### Calculated maximum gap near the Fermi level, change in volume per atom and distance to the site's neighbours for tantalum-doped crystals

The table lists the maximum gap near the Fermi level, change in volume per atom and distance to the site's neighbours of 12 tantalum-doped crystals, calculated with r2SCAN in VASP.

```
crystal      crystal structure                      defect  max. gap near the Fermi level (eV)  change in volume (%)  mean distance to neighbours (Å)
SnS2                  I4_1/amd  Ta-doped, cell of 24 atoms                                 0.8                  −0.3                            2.476
Ti4Co4SbAs3              P-43m  Ta-doped, cell of 24 atoms                                 1.3                   0.8                            2.455
LiNbCl6                    R-3  Ta-doped, cell of 32 atoms                                 2.4                   0.1                            2.359
Hf2SiGeO8                  I-4  Ta-doped, cell of 24 atoms                                 3.4                  −0.6                            2.168
HfSnO4                  Pmn2_1  Ta-doped, cell of 24 atoms                                 2.8                   0.8                            2.022
GeO2                  P4_2/mnm  Ta-doped, cell of 48 atoms                                 2.3                   2.6                            1.985
SrTiO3        cubic perovskite  Ta-doped, cell of 40 atoms                                 2.4                   1.4                            1.970
Mg3WN4                  Pmn2_1  Ta-doped, cell of 32 atoms                                 3.9                   0.7                            1.944
MgZnMo2O8                   P2  Ta-doped, cell of 24 atoms                                 2.8                   0.8                            1.921
KNbO3                      R3m  Ta-doped, cell of 35 atoms                                 2.7                  −0.3                            1.917
YNbO4                     C2/c  Ta-doped, cell of 24 atoms                                 4.1                  −0.1                            1.900
YVO4                  I4_1/amd  Ta-doped, cell of 36 atoms                                 3.4                   1.7                            1.841
```

Where the maximum gap near the Fermi level is larger, the distance to the site's neighbours is usually smaller. One exception is Ta-doped Hf2SiGeO8 compared with Ta-doped KNbO3: a larger maximum gap near the Fermi level (3.4 eV against 2.7 eV), but a larger distance to the site's neighbours (2.168 Å against 1.917 Å).